I ran 6 crystals of space group I4/mmm that contain cadmium through Quantum ESPRESSO 7.5 at the PBEsol level. The table gives their density of states near the Fermi level and mean nearest-neighbour distance.

```
crystal,DOS within 0.2 eV of the Fermi level (states/eV per atom),mean nearest-neighbour distance (Å)
Zn2CdO3,0.04,2.10
SrCd2Si2,0.30,2.71
SrCd2Ge2,0.41,2.80
Cd,0.30,2.90
ZrCd2,0.61,3.04
CaCd2,0.43,3.08
```

For mean nearest-neighbour distance, CaCd2 is at the top with 3.08 Å. Zn2CdO3 is at the bottom with 2.10 Å. Crystals with a higher density of states near the Fermi level mostly have a larger mean nearest-neighbour distance as well. It's a tendency, not a rule. The trend breaks for SrCd2Ge2 and Cd. Their densities of states near the Fermi level are 0.41 states/eV per atom and 0.30 states/eV per atom, their mean nearest-neighbour distances 2.80 Å and 2.90 Å. So SrCd2Ge2 has the higher density of states near the Fermi level but a smaller mean nearest-neighbour distance.